This section collects effective electron mass, formation energy, minimum direct gap and mean nearest-neighbour distance for 7 crystals of space group F-43m. All values are my own LAK results from VASP.

```
crystal,electron mass (mₑ),formation energy (eV/atom),minimum direct gap (eV),mean nearest-neighbour distance (Å)
BaTaSbO6,0.360,-2.67,3.38,2.087
SrTaSbO6,0.366,-2.71,3.86,2.062
BaSrZrSnO6,0.461,-3.12,5.17,2.244
BaSrHfSnO6,0.367,-3.17,4.98,2.239
SrLiZrNbO6,0.539,-3.18,2.98,2.175
KSrZrNbO6,0.538,-3.28,2.92,2.190
LiLaHfTiO6,0.712,-3.42,3.06,2.134
```

The formation energy ranges from -3.42 eV/atom for LiLaHfTiO6 to -2.67 eV/atom for BaTaSbO6. I see a general tendency for the formation energy to decrease as the effective electron mass increases. BaSrZrSnO6 goes against this. Its effective electron mass is larger than that of BaSrHfSnO6 (0.461 mₑ against 0.367 mₑ), yet its formation energy is higher (-3.12 eV/atom against -3.17 eV/atom).